**Volume per atom and density for a set of crystals of two elements**

This table collects calculated volume per atom and density for 8 crystals of two elements. The calculations were carried out in GPAW 26.7.0 with LDA.

\begin{tabular}{lrr}
\hline
crystal & volume per atom (Å³) & density (g/cm³) \\
\hline
NbRu (P4/mmm) & 15.1 & 10.67 \\
PbO (P4/nmm) & 18.8 & 9.84 \\
PtS2 (CdI2 type) & 16.5 & 8.71 \\
NbB2 (P6/mmm) & 8.9 & 7.13 \\
VSe2 (CdI2 type) & 18.2 & 6.36 \\
ZrB2 (P6/mmm) & 9.8 & 6.35 \\
CdS (zinc blende) & 23.8 & 5.05 \\
CaF2 (P4/mmm) & 12.6 & 3.43 \\
\hline
\end{tabular}

Knowing the density of a crystal in this table does not say much about its volume per atom. To obtain the density, the mean atomic mass (in u) is divided by the volume per atom (in Å³), and the result is multiplied by 1.6605 to give g/cm³. With nearly equal density, 6.36 g/cm³ for VSe2 and 6.35 g/cm³ for ZrB2, the two crystals still have a clearly different volume per atom, 18.2 Å³ and 9.8 Å³. With LDA, calculated volumes are usually a little smaller than measured, and the densities are correspondingly slightly too high.